## Computed band gaps for crystals of space group Pmm2

In GPAW 26.7.0, with HSE06@PBE, the band gaps were calculated for 11 crystals of space group Pmm2, and the table reports the results. All calculations start from structures previously relaxed with PBE. Mean atomic masses in the table follow directly from the formulas and are not results of the calculations.

| crystal | mean atomic mass (u) | band gap (eV) |
|---|---|---|
| GaInAsP | 73 | 0.7 |
| ZnCdHg2SeS3 | 94 | 1.0 |
| Al6SbP5 | 37 | 1.1 |
| MgZn2HgSe4 | 84 | 1.5 |
| AlGa3As2P2 | 56 | 1.9 |
| Zn2Cd2SeS3 | 66 | 2.0 |
| AlGa3P4 | 45 | 2.3 |
| Sr2NbBiO6 | 57 | 2.8 |
| CaZr2SnO6 | 44 | 4.0 |
| Ba2Hf4SnPbO12 | 75 | 4.3 |
| SrHf2PbO6 | 75 | 4.8 |

The mean atomic mass gives no clear indication of the band gap here. Of all entries, SrHf2PbO6 shows the largest band gap and GaInAsP the smallest, with 4.8 eV and 0.7 eV respectively. Of the entries, 4 contain oxygen, and their mean band gap is 4.0 eV, compared with 1.5 eV for the remaining crystals.